Using SIESTA with AM05, I calculated the band gap and electron affinity of 6 films that contain aluminium, and these are the values. The crystal structures had been relaxed with PBEsol before these calculations.

| crystal | crystal structure | film | band gap (eV) | electron affinity (eV) |
|---|---|---|---|---|
| Al2O3(11-20) | R3m | 7.5 Å | 3.2 | 3.49 |
| TaAlO4(010) | Pbcn | 11.3 Å | 3.2 | 3.67 |
| AlAs(11-20) | wurtzite | 10.0 Å | 1.6 | 3.72 |
| Al2GaP2N(100) | Imm2 | 7.2 Å | 0.7 | 4.39 |
| Al2GaIn2As5(11-20) | R3m | 6.2 Å | 0.4 | 4.64 |
| AlInP2(11-20) | R3m | 6.0 Å | 0.5 | 4.71 |

In general, where the band gap is larger, the electron affinity tends to be smaller. One exception is AlInP2(11-20): its band gap is larger than that of Al2GaIn2As5(11-20) (0.5 eV against 0.4 eV), yet its electron affinity is larger (4.71 eV against 4.64 eV). The electron affinity ranges from 3.49 eV for Al2O3(11-20) to 4.71 eV for AlInP2(11-20).